## Computed mean nearest-neighbour distance and density of states near the Fermi level for a set of crystals of space group P4/mmm

Calculations with SCAN+rVV10 in VASP 6.6.1 gave the mean nearest-neighbour distance and density of states near the Fermi level of 9 crystals of space group P4/mmm, which the table reports.

```
crystal  mean nearest-neighbour distance (Å)  DOS within 0.2 eV of the Fermi level (states/eV per atom)
CdPbSe2                                 2.96                                                       0.14
CdSnSe2                                 2.91                                                       0.17
CdGeSe2                                 2.81                                                       0.08
Al5Ag                                   2.81                                                       0.35
MgNbPt2                                 2.74                                                       0.34
MgPt2W                                  2.74                                                       0.40
MgTiPt2                                 2.71                                                       0.33
Pt3Ir                                   2.70                                                       1.37
FePt                                    2.65                                                       0.58
```

The density of states near the Fermi level and the mean nearest-neighbour distance tend to move in opposite directions: where the density of states near the Fermi level is higher, the mean nearest-neighbour distance is mostly smaller. The tendency does not hold for Al5Ag compared with MgTiPt2. Although the density of states near the Fermi level of Al5Ag is higher, at 0.35 states/eV per atom against 0.33 states/eV per atom, its mean nearest-neighbour distance of 2.81 Å is larger than the 2.71 Å of MgTiPt2. Of all entries, CdPbSe2 has the largest mean nearest-neighbour distance (2.96 Å) and FePt the smallest mean nearest-neighbour distance (2.65 Å). In the series CdGeSe2 2.81 Å, CdSnSe2 2.91 Å, CdPbSe2 2.96 Å, one element moves down a group of the periodic table, and the mean nearest-neighbour distance rises at every step.